# Interlayer binding energy and mean nearest-neighbour distance across sheets that contain iodine

What follows is a table of 9 sheets that contain iodine. The interlayer binding energy and mean nearest-neighbour distance in it were calculated at the PBE+D3(BJ) level with VASP.

```
crystal                             form  binding energy of the two layers (J/m²)  mean nearest-neighbour distance (Å)
NbIN                 parallel, I over Nb                                   0.4957                               2.3515
Zn2PI                 parallel, I over P                                   0.2226                               2.4072
Hf2IBrN2             parallel, I over Br                                   0.2532                               2.4145
CuI                turned 180°, I over I                                   0.2192                               2.5925
Cd2AsI               parallel, I over As                                   0.1936                               2.6888
MgI2               turned 180°, I over I                                   0.1396                               2.9137
LaLuGeI2          turned 180°, I over Ge                                   0.2514                               3.0251
Ce2TeI2               parallel, I over I                                   0.1748                               3.1462
PbI2      turned 180°, I over a deeper I                                   0.1902                               3.2421
```

Of all the entries, MgI2 has the lowest interlayer binding energy (0.1396 J/m²), while NbIN has the highest (0.4957 J/m²). As a rough rule, crystals with a larger mean nearest-neighbour distance here tend to have a lower interlayer binding energy, though not in every case. Compare LaLuGeI2 with CuI. Although LaLuGeI2 has the larger mean nearest-neighbour distance, 3.0251 Å against 2.5925 Å, its interlayer binding energy of 0.2514 J/m² is higher than that of CuI, 0.2192 J/m².